For 19 crystals of space group I-4, the elastic constant C12, Poisson's ratio, maximum zone-centre phonon frequency without LO shift and shear modulus were calculated with PBEsol. The calculations were performed with VASP, and the results are collected in the table.

```json
[
  {"crystal": "SiGe5N8", "C12 (GPa)": 164.85, "Poisson's ratio": 0.277, "max. phonon at Γ, no LO shift (cm⁻¹)": 865.36, "shear modulus (GPa)": 107},
  {"crystal": "MgAl2GeN4", "C12 (GPa)": 146.60, "Poisson's ratio": 0.266, "max. phonon at Γ, no LO shift (cm⁻¹)": 709.33, "shear modulus (GPa)": 101},
  {"crystal": "ScAl2InN4", "C12 (GPa)": 140.18, "Poisson's ratio": 0.316, "max. phonon at Γ, no LO shift (cm⁻¹)": 673.45, "shear modulus (GPa)": 71},
  {"crystal": "ScZn2PN4", "C12 (GPa)": 137.88, "Poisson's ratio": 0.323, "max. phonon at Γ, no LO shift (cm⁻¹)": 861.53, "shear modulus (GPa)": 71},
  {"crystal": "Ga2CdO4", "C12 (GPa)": 84.03, "Poisson's ratio": 0.356, "max. phonon at Γ, no LO shift (cm⁻¹)": 713.69, "shear modulus (GPa)": 26},
  {"crystal": "CuAg2PS4", "C12 (GPa)": 71.13, "Poisson's ratio": 0.428, "max. phonon at Γ, no LO shift (cm⁻¹)": 466.51, "shear modulus (GPa)": 11},
  {"crystal": "ZnAg2SiS4", "C12 (GPa)": 66.46, "Poisson's ratio": 0.370, "max. phonon at Γ, no LO shift (cm⁻¹)": 486.37, "shear modulus (GPa)": 21},
  {"crystal": "Be2GeSnP4", "C12 (GPa)": 56.13, "Poisson's ratio": 0.221, "max. phonon at Γ, no LO shift (cm⁻¹)": 616.26, "shear modulus (GPa)": 57},
  {"crystal": "Si9Sn", "C12 (GPa)": 48.98, "Poisson's ratio": 0.233, "max. phonon at Γ, no LO shift (cm⁻¹)": 496.73, "shear modulus (GPa)": 56},
  {"crystal": "Ga5AsP4", "C12 (GPa)": 47.38, "Poisson's ratio": 0.241, "max. phonon at Γ, no LO shift (cm⁻¹)": 381.84, "shear modulus (GPa)": 51},
  {"crystal": "Al4InSb4P", "C12 (GPa)": 36.86, "Poisson's ratio": 0.278, "max. phonon at Γ, no LO shift (cm⁻¹)": 385.99, "shear modulus (GPa)": 30},
  {"crystal": "In2HgS4", "C12 (GPa)": 23.52, "Poisson's ratio": 0.277, "max. phonon at Γ, no LO shift (cm⁻¹)": 317.21, "shear modulus (GPa)": 16},
  {"crystal": "GaCuSiSe4", "C12 (GPa)": 23.21, "Poisson's ratio": 0.255, "max. phonon at Γ, no LO shift (cm⁻¹)": 407.82, "shear modulus (GPa)": 26},
  {"crystal": "Ga2CdTe4", "C12 (GPa)": 19.06, "Poisson's ratio": 0.260, "max. phonon at Γ, no LO shift (cm⁻¹)": 215.12, "shear modulus (GPa)": 17},
  {"crystal": "In2CdTe4", "C12 (GPa)": 18.91, "Poisson's ratio": 0.268, "max. phonon at Γ, no LO shift (cm⁻¹)": 173.46, "shear modulus (GPa)": 14},
  {"crystal": "Tl2CdTe4", "C12 (GPa)": 18.37, "Poisson's ratio": 0.280, "max. phonon at Γ, no LO shift (cm⁻¹)": 151.85, "shear modulus (GPa)": 13},
  {"crystal": "CaIn2Te4", "C12 (GPa)": 16.69, "Poisson's ratio": 0.340, "max. phonon at Γ, no LO shift (cm⁻¹)": 178.13, "shear modulus (GPa)": 6},
  {"crystal": "LiBePS4", "C12 (GPa)": 16.38, "Poisson's ratio": 0.275, "max. phonon at Γ, no LO shift (cm⁻¹)": 574.52, "shear modulus (GPa)": 20},
  {"crystal": "SiGeS4", "C12 (GPa)": -2.39, "Poisson's ratio": 0.219, "max. phonon at Γ, no LO shift (cm⁻¹)": 522.61, "shear modulus (GPa)": 17}
]
```

Where the maximum zone-centre phonon frequency without LO shift is higher, the shear modulus is mostly higher too. Counter to this tendency, the shear modulus of SiGeS4 (17 GPa) is lower than that of Ga5AsP4 (51 GPa), even though the maximum zone-centre phonon frequency without LO shift of SiGeS4 is higher (522.61 cm⁻¹ vs 381.84 cm⁻¹). With 865.36 cm⁻¹, SiGe5N8 has the highest maximum zone-centre phonon frequency without LO shift of all crystals in the table, whereas the maximum zone-centre phonon frequency without LO shift of Tl2CdTe4 is lowest, at 151.85 cm⁻¹.